**Maximum gap near the Fermi level and maximum atomic spin moment calculated for point defects in crystals that contain oxygen**

All values of maximum gap near the Fermi level and maximum atomic spin moment in this table come from PBEsol calculations performed with VASP 6.6.1 on 16 point defects in crystals that contain oxygen.

\begin{tabular}{lrrrr}
\hline
crystal & crystal structure & defect & max. gap near the Fermi level (eV) & max. spin moment of an atom (μB) \\
\hline
Ba2CaWO6 & I4/m & Ba vacancy, cell of 39 atoms & 2.937 & 0.116 \\
ZnWO4 & F-43m & 25\% V & 3.935 & 0.205 \\
ZrO2 & P4\_2/nmc & Na-doped, cell of 24 atoms & 3.667 & 0.225 \\
La5YO9 & R3 & La vacancy (site 3 of 3), cell of 29 atoms & 3.938 & 0.266 \\
MgO & wurtzite & Mg vacancy, cell of 35 atoms & 3.300 & 0.317 \\
Zn2CuAs2O8 & P-1 & Ge-doped, cell of 26 atoms & 1.134 & 0.322 \\
ScAlO3 & R3c & Al vacancy, cell of 39 atoms & 4.405 & 0.344 \\
MgTiO3 & – & As-doped, sheet, cell of 30 atoms & 0.836 & 0.355 \\
ScAsO4 & I4\_1/amd & As vacancy, cell of 35 atoms & 1.396 & 0.369 \\
MgZnO2 & P3m1 & N-doped, cell of 36 atoms & 1.381 & 0.496 \\
TiSiO4 & C2 & 12.5\% N & 2.497 & 0.516 \\
LiIO3 & P6\_3 & 5.56\% N & 2.114 & 0.534 \\
K2TaSbO6 & Fm-3m & close pair of N dopants, cell of 40 atoms & 1.112 & 0.561 \\
ZrTiO4 & Pmma & Ti vacancy, cell of 47 atoms & 1.705 & 0.706 \\
Sr2MnO4 & I4/mmm & Ga-doped, cell of 28 atoms & 0.699 & 2.538 \\
MnP2O6 & P-31m & N-doped, cell of 27 atoms & 0.692 & 4.454 \\
\hline
\end{tabular}

With 4.454 μB, N-doped MnP2O6 shows the largest maximum atomic spin moment in the table, while the smallest maximum atomic spin moment, 0.116 μB, belongs to the Ba vacancy in Ba2CaWO6. In most cases, a larger maximum gap near the Fermi level goes together with a smaller maximum atomic spin moment. Compared with the Ba vacancy in Ba2CaWO6, the Al vacancy in ScAlO3 has a larger maximum gap near the Fermi level (4.405 eV vs. 2.937 eV) and still a larger maximum atomic spin moment (0.344 μB vs. 0.116 μB), contrary to the trend. TiSiO4 with 12.5% N and Ge-doped Zn2CuAs2O8 provide a further exception: with 2.497 eV, the maximum gap near the Fermi level of TiSiO4 with 12.5% N is larger than the 1.134 eV of Ge-doped Zn2CuAs2O8, while the maximum atomic spin moment of TiSiO4 with 12.5% N, at 0.516 μB, is larger than that of Ge-doped Zn2CuAs2O8 (0.322 μB). A similar maximum gap near the Fermi level does not guarantee a similar maximum atomic spin moment: Ga-doped Sr2MnO4 and N-doped MnP2O6 have 0.699 eV and 0.692 eV, respectively, but 2.538 μB and 4.454 μB.